Calculations with PBEsol in FLEUR gave the band gaps of 9 crystals that contain bromine. The table below shows the results. The geometries come from an earlier relaxation with LDA. The mean atomic mass was not computed in the calculations. It is derived from the formula.

```
crystal     structure  mean atomic mass (u)  band gap (eV)
K2BrCl           R-3m                  48.4            4.7
RbBr        CsCl type                  82.7            4.3
RbKIBr            R3m                  82.8            3.9
NaBrF          I4/mmm                  40.6            0.7
Ca4SiBr4        P-43m                  56.4            0.5
AgBr        rock salt                  93.9            0.5
Ca4SiI2Br2      P-42m                  66.9            0.3
Mg2GePBr3      P4/mmm                  56.0            0.0
Mg2SnPBr3      P4/mmm                  62.6            0.0
```

Knowing the mean atomic mass of a crystal in this table says little about its band gap. Not every crystal listed here is known to be possible to make. Calculations of this kind cannot decide this, and some of the crystals exist only on paper.